## Crystals with the cubic perovskite structure: lattice parameter a and density

The table below lists the lattice parameter a and density of 18 crystals with the cubic perovskite structure, calculated with PBE in VASP. The mean atomic mass was not a result of the calculations. It follows from the formula.

```
crystal	mean atomic mass (u)	a (Å)	density (g/cm³)
TiBrF3	37.0	4.60	3.15
VSeS3	45.2	4.56	3.97
MoBrF3	46.6	4.58	4.02
ZrTiS3	47.1	4.61	4.00
NbAgC3	47.4	3.98	6.24
SiSbS3	49.2	4.58	4.27
InAsS3	57.2	4.80	4.28
KAlAs3	58.2	5.01	3.85
RbSbCl3	62.7	5.54	3.06
CsRuSi3	63.6	4.81	4.76
PtHBr3	87.2	4.58	7.51
CsPbCl3	89.3	5.74	3.92
MgReSe3	89.5	4.95	6.12
NaHgSe3	92.1	5.34	5.02
SrTiTe3	103.7	5.43	5.36
SrAgI3	115.2	5.80	4.89
CsSnI3	126.5	6.27	4.25
TlHgBr3	128.9	5.61	6.07
```

- As a tendency, a higher mean atomic mass went with a larger lattice parameter a in this table.
- An exception to this was found in NbAgC3 compared with TiBrF3: 47.4 u against 37.0 u for the mean atomic mass, which is higher for NbAgC3, but 3.98 Å against 4.60 Å for the lattice parameter a, which is smaller for NbAgC3.
- The lattice parameter a ranged from 3.98 Å for NbAgC3 to 6.27 Å for CsSnI3.
- We split the table into the 3 crystals that contain caesium and the rest. Their mean lattice parameters a were 5.61 Å and 4.93 Å.